**Computed band gap and formation energy for crystals of 5 elements**

Here are the band gap and formation energy I calculated for 8 crystals of 5 elements, using r2SCAN as implemented in VASP.

| crystal | band gap (eV) | formation energy (eV/atom) |
|---|---|---|
| Al5GaIn2As5N3 (Pm) | 0.00 | -0.523 |
| GaGeSnSb3Te8 (Pm) | 0.00 | -0.051 |
| Al2In2SbAs2P (Cmmm) | 0.00 | -0.074 |
| CuAgHgGeS4 (I-4) | 0.27 | -0.337 |
| HfCd2Cu4SnS8 (Amm2) | 0.73 | -0.724 |
| BaCaScTaO6 (F-43m) | 3.66 | -3.454 |
| La2B4BrClO8 (P1) | 4.55 | -2.960 |
| Y2Sc2ZrHfO10 (Cm) | 5.10 | -3.861 |

The formation energy and the band gap broadly run against each other here, so that a higher formation energy usually comes with a smaller band gap. Not every pair fits, though. CuAgHgGeS4 has a formation energy of -0.337 eV/atom and Al5GaIn2As5N3 one of -0.523 eV/atom, so CuAgHgGeS4 is the one with the higher formation energy, and still its band gap of 0.27 eV is larger than the 0.00 eV of Al5GaIn2As5N3. The mean formation energy is -3.425 eV/atom for the 3 crystals that contain oxygen and -0.342 eV/atom for all the others. The highest formation energy belongs to GaGeSnSb3Te8 and the lowest formation energy belongs to Y2Sc2ZrHfO10, with values of -0.051 eV/atom and -3.861 eV/atom.